Lattice thermal conductivity at 300 K, Grüneisen parameter and elastic constant C11 of crystals that contain yttrium

The table lists the lattice thermal conductivity at 300 K, Grüneisen parameter and elastic constant C11 of 17 crystals that contain yttrium, calculated with PBEsol in VASP. Mean atomic masses are obtained from the formulas, independently of any calculation.

| crystal | mean atomic mass (u) | lattice thermal conductivity at 300 K (W/(m K)) | Grüneisen parameter at 300 K | C11 (GPa) |
|---|---|---|---|---|
| YVO4 (I4_1/amd) | 33.97 | 8.33 | 0.665 | 248 |
| YTlS2 (R-3m) | 89.35 | 2.17 | 1.675 | 92 |
| NaYSe2 (R-3m) | 67.46 | 4.05 | 1.390 | 92 |
| YNiBi (half-Heusler) | 118.86 | 8.48 | 1.684 | 185 |
| YTlTe2 (R-3m) | 137.12 | 1.27 | 1.561 | 62 |
| YTlSe2 (R-3m) | 112.81 | 1.58 | 1.622 | 79 |
| YScAlN3 (P3m1) | 33.81 | 8.18 | 1.927 | 372 |
| KYO2 (R-3m) | 40.00 | 8.29 | 1.438 | 203 |
| Y2ScGaN4 (R-3m) | 43.56 | 4.29 | 2.189 | 334 |
| Y2SO2 (P-3m1) | 48.37 | 15.56 | 1.476 | 215 |
| KYTe2 (R-3m) | 95.80 | 2.87 | 1.368 | 59 |
| YScGaN3 (P3m1) | 40.93 | 5.22 | 2.177 | 347 |
| YScInN3 (P3m1) | 48.45 | 8.69 | 1.915 | 357 |
| KYS2 (R-3m) | 48.03 | 4.94 | 1.359 | 97 |
| YSc2InN4 (R-3m) | 43.71 | 9.42 | 1.887 | 371 |
| YCuO2 (R-3m) | 46.11 | 15.87 | 0.280 | 189 |
| KYSe2 (R-3m) | 71.49 | 4.42 | 1.364 | 80 |

The lattice thermal conductivity at 300 K ranges from 1.27 W/(m K) for YTlTe2 to 15.87 W/(m K) for YCuO2. A higher elastic constant C11 generally goes with a higher lattice thermal conductivity at 300 K. An exception: YScAlN3, with a higher elastic constant C11 than YCuO2 (372 GPa against 189 GPa), has a lattice thermal conductivity at 300 K of 8.18 W/(m K), which is lower than the 15.87 W/(m K) of YCuO2. Series with one element going down a group: YScAlN3 8.18 W/(m K), YScGaN3 5.22 W/(m K), YScInN3 8.69 W/(m K). The lattice thermal conductivity at 300 K changes direction along it. Averaged over the 4 crystals that contain oxygen, the lattice thermal conductivity at 300 K is 12.01 W/(m K). Averaged over the others, it is 5.04 W/(m K).